Computed volume per atom, band gap and Young's modulus of crystals that contain sulfur

LDA calculations with CP2K were performed for 8 crystals that contain sulfur, and the resulting volume per atom, band gap and Young's modulus are given in the table.

```
crystal       structure  volume per atom (Å³)  band gap (eV)  Young's modulus (GPa)
GeS           rock salt                  18.5           0.00                  138.9
CdHgTeS            P3m1                  29.0           0.00                   39.5
SnPb3S4           Pm-3m                  24.1           0.00                   92.5
ZrSeS             P-3m1                  22.3           0.00                   67.5
InBi2SbTe4S2         Pm                  29.0           0.28                   48.4
GaInS3              R32                  19.6           0.30                   79.6
Al2SeS            P-3m1                  22.4           1.08                   50.2
Ga2SeS            P-3m1                  22.2           1.13                   52.4
```

With 138.9 GPa, the Young's modulus of GeS is the highest in the set. The lowest Young's modulus, 39.5 GPa, is calculated for CdHgTeS. In most cases, the Young's modulus is lower where the volume per atom is larger. This tendency is not followed by SnPb3S4 and Ga2SeS. Although the volume per atom of SnPb3S4 is larger (24.1 Å³ against 22.2 Å³), its Young's modulus of 92.5 GPa is higher than the 52.4 GPa of Ga2SeS.